Gap between filled and empty levels and defect formation energy for point defects in crystals that contain zinc

The table lists 8 point defects in crystals that contain zinc. For each, it gives the gap between filled and empty levels and defect formation energy. The values were calculated with PBEsol in Quantum ESPRESSO 7.5.

| crystal | crystal structure | defect | gap between filled and empty levels (eV) | defect formation energy (eV) |
|---|---|---|---|---|
| Mg3ZnS4 | Cmmm | Mg vacancy (site 2 of 2), cell of 31 atoms | 0.000 | 5.2 |
| ZnS | wurtzite | S vacancy, cell of 35 atoms | 1.979 | 2.1 |
| Zn2Cd2TeSe2S | P3m1 | Cd-on-Te antisite, cell of 32 atoms | 0.030 | 3.0 |
| MgZnGa4O8 | F-43m | Ga vacancy, cell of 27 atoms | 0.000 | 9.3 |
| MgZnO2 | R3m | O vacancy (next to 1 Mg and 3 Zn), cell of 27 atoms | 2.093 | 4.3 |
| Na2ZnBr4 | Pnma | Na vacancy (site 2 of 2), cell of 27 atoms | 0.000 | 4.4 |
| Zn6TeSe4S | P3m1 | Zn interstitial, cell of 37 atoms | 0.290 | 2.2 |
| CaZn2P2 | C2/m | Ca vacancy, +1.5% biaxial strain in the (10-10) plane, cell of 29 atoms | 0.000 | 4.3 |

Gap between filled and empty levels and defect formation energy tended to move in opposite directions. A larger gap between filled and empty levels usually came with a lower defect formation energy. The O vacancy in MgZnO2 went against this. Its gap between filled and empty levels was larger than that of the Zn interstitial in Zn6TeSe4S (2.093 eV against 0.290 eV). Yet its defect formation energy was higher: 4.3 eV against 2.2 eV.